## Calculated distance to the site's neighbours and change in volume per atom of point defects in crystals that contain copper

Calculations with MACE-MPA-0 in MACE 0.3.16 gave the distance to the site's neighbours and change in volume per atom listed here for 9 point defects in crystals that contain copper.

```
crystal,crystal structure,defect,mean distance to neighbours (Å),change in volume (%)
Al2CuRu,Cmme,"Pt-doped, cell of 32 atoms",2.723,0.9
Cu2O,P4_2/nnm,"12.5% F, +1.2% biaxial strain in the (001) plane",2.007,1.7
Co2Cu3,R-3m,25% Ni,2.520,-0.2
GaCuSe2,I-42d,12.5% Mg,2.579,1.5
CdCu2SnTe4,I-42m,25% S,2.447,-8.4
Zn2Cu5,R-3m,25% Mn,2.617,-0.4
CdCuAgSiSe4,I-4,"Zn-doped, cell of 32 atoms",2.577,-1.4
Be2Cu,cubic Laves,12.5% Pd,2.524,2.0
GaInCu2Se4,I-4,"Ni-doped, cell of 32 atoms",2.386,-0.8
```

We saw no clear link between the change in volume per atom and the distance to the site's neighbours of these crystals.